Crystals of space group P2_13: lattice parameter a and density of states near the Fermi level

For 16 crystals of space group P2_13, we collect here the lattice parameter a and density of states near the Fermi level as obtained from PBEsol calculations carried out in the unnamed code. The mean atomic mass is not a result of the calculations but follows directly from the chemical formula.

```
crystal  mean atomic mass (u)  a (Å)  DOS within 0.2 eV of the Fermi level (states/eV per atom)
TaGe                   126.79  5.083                                                        0.3
NbGe                    82.77  5.100                                                        0.5
AlNi                    42.84  4.576                                                        0.4
FePb                   131.52  5.255                                                        1.2
NiSi                    43.39  4.468                                                        0.3
AlPt                   111.03  4.868                                                        0.2
GaPt                   132.40  4.903                                                        0.2
MoGe                    84.29  4.943                                                        0.7
BeAu                   102.99  4.659                                                        0.3
AlCo                    42.96  4.545                                                        0.8
AlPd                    66.70  4.850                                                        0.2
MnSi                    41.51  4.470                                                        0.7
FeGe                    64.24  4.596                                                        0.8
CrSi                    40.04  4.548                                                        1.0
VGe                     61.79  4.815                                                        0.5
AlAg                    67.43  5.078                                                        0.2
```

Crystals with a higher mean atomic mass tend to have a larger lattice parameter a as well. Among the departures from this tendency is GaPt. Its mean atomic mass of 132.40 u exceeds the 82.77 u of NbGe, whereas its lattice parameter a (4.903 Å) is smaller than the 5.100 Å found for NbGe. At one end of the range stands FePb, with a lattice parameter a of 5.255 Å, and at the other NiSi, with 4.468 Å. Averaged over the 3 crystals that contain silicon, the lattice parameter a is 4.495 Å, while the remaining crystals average 4.867 Å. A consistent rise in lattice parameter a appears down the group in the series AlNi 4.576 Å, AlPd 4.850 Å, AlPt 4.868 Å.